Calculations with PBEsol in Quantum ESPRESSO give the substitution energy and density of states near the Fermi level of the 10 palladium-doped crystals shown in the table.

```
crystal    crystal structure                                                             defect  substitution energy (eV)  DOS within 0.4 eV of the Fermi level (states/eV per atom)
Zr3Ag                 P4/mmm  Pd-doped, −1% biaxial strain in the (001) plane, cell of 32 atoms                      −0.8                                                      1.242
TaCo2Ru               P4/mmm                                         Pd-doped, cell of 32 atoms                      −0.3                                                      1.006
Al2Ni3Cu3              P-4m2                                         Pd-doped, cell of 32 atoms                      −0.3                                                      0.377
NiCu                  P4/mmm                                         Pd-doped, cell of 32 atoms                      −0.1                                                      1.508
Pt                       fcc                                         Pd-doped, cell of 27 atoms                      −0.1                                                      1.510
NiAs2                   Pnnm                                         Pd-doped, cell of 24 atoms                       0.0                                                      0.367
NiRuSi4               P4/mmm                                         Pd-doped, cell of 24 atoms                       0.0                                                      0.275
GaInPt          half-Heusler                                         Pd-doped, cell of 24 atoms                       0.2                                                      0.426
Rh                       fcc                                         Pd-doped, cell of 27 atoms                       0.3                                                      1.371
TiCo2            cubic Laves                                         Pd-doped, cell of 24 atoms                       0.4                                                      1.396
```

No clear trend connects the density of states near the Fermi level with the substitution energy for these crystals. At one end of the substitution energy range stands Pd-doped TiCo2 with 0.4 eV. At the other end stands Pd-doped Zr3Ag with −0.8 eV.

Only neutral defects are considered, and the reference for exchanged atoms is the pure elements.